# Computed maximum atomic spin moment, mean nearest-neighbour distance and density of crystals that contain ruthenium

Here are 10 crystals that contain ruthenium with their maximum atomic spin moment, mean nearest-neighbour distance and density, calculated with PBEsol using VASP 6.6.1.

| crystal | max. spin moment of an atom (μB) | mean nearest-neighbour distance (Å) | density (g/cm³) |
|---|---|---|---|
| Ca3LiRuO6 (R-3c) | 1.87 | 2.07 | 4.2 |
| V3RuO8 (Pmmm) | 0.24 | 1.89 | 5.4 |
| NbVRu2O8 (Pm) | 0.93 | 1.92 | 6.2 |
| Sr2NbRuO6 (P4/mbm) | 0.85 | 2.08 | 6.2 |
| SrRuO3 (Pnma) | 1.30 | 2.07 | 6.6 |
| Ba2LuRuO6 (Fm-3m) | 1.83 | 2.17 | 7.7 |
| TiNbCoRu (Imma) | 1.24 | 2.64 | 8.8 |
| Co2RuSi (Heusler) | 1.33 | 2.47 | 8.9 |
| Fe2Co3Ru (P4/mmm) | 2.65 | 2.42 | 9.6 |
| RuPbO3 (I4/mcm) | 0.89 | 2.09 | 9.8 |

The largest mean nearest-neighbour distance belongs to TiNbCoRu (2.64 Å), while V3RuO8 has the smallest (1.89 Å). On the whole, the density rises with the mean nearest-neighbour distance in this table. Compare TiNbCoRu with RuPbO3. The mean nearest-neighbour distance of TiNbCoRu is larger (2.64 Å against 2.09 Å), and still its density of 8.8 g/cm³ is lower than that of RuPbO3, which is 9.8 g/cm³. Sr2NbRuO6 and RuPbO3 have nearly the same mean nearest-neighbour distance (2.08 Å and 2.09 Å), but clearly different values of the density: 6.2 g/cm³ against 9.8 g/cm³.